Crystals of space group R3m, computed phonon-limited resistivity at 300 K and Debye temperature

This table holds calculated phonon-limited resistivity at 300 K and Debye temperature for 16 crystals of space group R3m. The calculations used PBEsol as implemented in the unnamed code.

```
crystal,resistivity from phonons at 300 K (μΩ cm),elastic Debye temperature (K)
HfVWC2,20.24,515.67
VWPC,39.51,494.37
VWN,26.92,426.01
TiVMoC2,19.64,688.16
GaMo2C,17.43,522.75
HfVMoC2,22.26,550.53
TaVMoC2,31.44,555.55
NbVBC,36.38,766.07
NbVCS,26.54,590.38
Nb3CN,38.50,546.33
WMoC,12.12,473.55
ZrVC,30.13,433.80
Ta2GaC,16.03,427.30
WMoGe,59.71,263.09
Ta2AlC,13.06,454.47
HfTiN2,22.73,463.39
```

In this set, the phonon-limited resistivity at 300 K is no guide to the Debye temperature.